# A survey of maximum gap near the Fermi level and maximum shift of a host atom in point defects in crystals that contain germanium

The table below lists the calculated maximum gap near the Fermi level and maximum shift of a host atom of 9 point defects in crystals that contain germanium. All values were obtained with PBE in GPAW 26.7.0.

| crystal | crystal structure | defect | max. gap near the Fermi level (eV) | max. shift of a host atom (Å) |
|---|---|---|---|---|
| SiGe5N8 | I-4 | Ge vacancy (site 2 of 2), cell of 27 atoms | 1.1 | 0.14 |
| SiGe | Imm2 | Ge-on-Si antisite, −1.2% biaxial strain in the (110) plane, cell of 32 atoms | 0.4 | 0.04 |
| Si5Ge | I-4m2 | Ge interstitial, cell of 31 atoms | 0.5 | 0.15 |
| Si13Ge3 | Cm | H interstitial, cell of 33 atoms | 0.4 | 0.45 |
| Ge4SnTe4S | Cm | Ge vacancy (next to 3 Te), cell of 29 atoms | 0.6 | 0.52 |
| Si7Ge3 | Cm | Ge-on-Si antisite (site 4 of 7), cell of 30 atoms | 0.6 | 0.04 |
| Ge2SeS | – | Se vacancy, sheet, cell of 31 atoms | 1.0 | 0.68 |
| Si3GeO8 | Cmmm | O vacancy (site 3 of 3), cell of 23 atoms | 2.5 | 0.09 |
| TiPtGe | half-Heusler | Ti vacancy, cell of 23 atoms | 0.5 | 0.04 |

The maximum shift of a host atom does not appear to follow the maximum gap near the Fermi level in any recognisable way here.